## Results for crystals of space group P4/mmm that contain oxygen: minimum direct gap and effective hole mass

Listed in the table are the minimum direct gap and effective hole mass of 14 crystals of space group P4/mmm that contain oxygen, computed with PBEsol using the SIESTA code. The structures themselves come from an earlier relaxation with r2SCAN, not from the method used for the properties. The mean atomic mass in the table is not a calculated result. It follows directly from the chemical formula.

<table>
<tr><th>crystal</th><th>minimum direct gap (eV)</th><th>hole mass (mₑ)</th><th>mean atomic mass (u)</th></tr>
<tr><td>HfTiPb2O6</td><td>1.7</td><td>0.429</td><td>73.7</td></tr>
<tr><td>ZrTiPb2O6</td><td>2.2</td><td>0.439</td><td>64.9</td></tr>
<tr><td>BaZrAl2O6</td><td>2.1</td><td>0.787</td><td>37.9</td></tr>
<tr><td>LaLuAl2O6</td><td>3.6</td><td>0.851</td><td>46.4</td></tr>
<tr><td>BaSc2ZrO6</td><td>1.3</td><td>0.920</td><td>41.4</td></tr>
<tr><td>La2MgTiO6</td><td>1.9</td><td>0.958</td><td>44.6</td></tr>
<tr><td>BaZrGa2O6</td><td>2.2</td><td>1.149</td><td>46.4</td></tr>
<tr><td>Ba2TiPbO6</td><td>1.1</td><td>1.196</td><td>62.6</td></tr>
<tr><td>Sr3Hf2SnO9</td><td>3.2</td><td>1.276</td><td>58.8</td></tr>
<tr><td>Sr2ScTaO6</td><td>1.4</td><td>1.454</td><td>49.7</td></tr>
<tr><td>Sr2Zr3SnO9</td><td>2.8</td><td>1.624</td><td>47.4</td></tr>
<tr><td>HfSnPb2O6</td><td>2.4</td><td>1.676</td><td>80.8</td></tr>
<tr><td>BaTiAl2O6</td><td>0.9</td><td>1.789</td><td>33.5</td></tr>
<tr><td>BaHfAl2O6</td><td>2.5</td><td>2.027</td><td>46.6</td></tr>
</table>

In this table the minimum direct gap and the mean atomic mass show no clear relation to each other.